The table below lists the defect formation energy and outward shift of the neighbours of 7 point defects in crystals that contain aluminium, all of which were calculated with PBEsol in VASP.

| crystal | crystal structure | defect | defect formation energy (eV) | mean outward shift of neighbours (Å) |
|---|---|---|---|---|
| Ga3AlN4 | P-43m | Al vacancy, cell of 31 atoms | 9.32 | 0.23 |
| Al2CuO4 | Imma | Al vacancy (4-fold site), cell of 27 atoms | 8.33 | 0.20 |
| ScAl3C3 | P6_3/mmc | Al vacancy (3-fold site), cell of 41 atoms | 5.79 | 0.00 |
| AlPt5P | P4/mmm | Al vacancy, cell of 27 atoms | 3.69 | −0.01 |
| Al5Sb2P3 | I-4m2 | Sb vacancy, cell of 29 atoms | 2.51 | −0.38 |
| AlGa7Sb2P6 | Pm | Sb-on-Ga antisite (site 6 of 7), cell of 32 atoms | 2.20 | 0.28 |
| Al2CoCu | P4/mmm | Cu-on-Co antisite, cell of 32 atoms | 0.83 | 0.04 |

The outward shift of the neighbours of the Sb-on-Ga antisite in AlGa7Sb2P6, 0.28 Å, is the largest in the set, whereas that of the Sb vacancy in Al5Sb2P3, −0.38 Å, is the smallest. Across this table, the defect formation energy and the outward shift of the neighbours show no clear relation to each other. Energies of the defects are given for neutral defects and for exchange of atoms with the pure elements.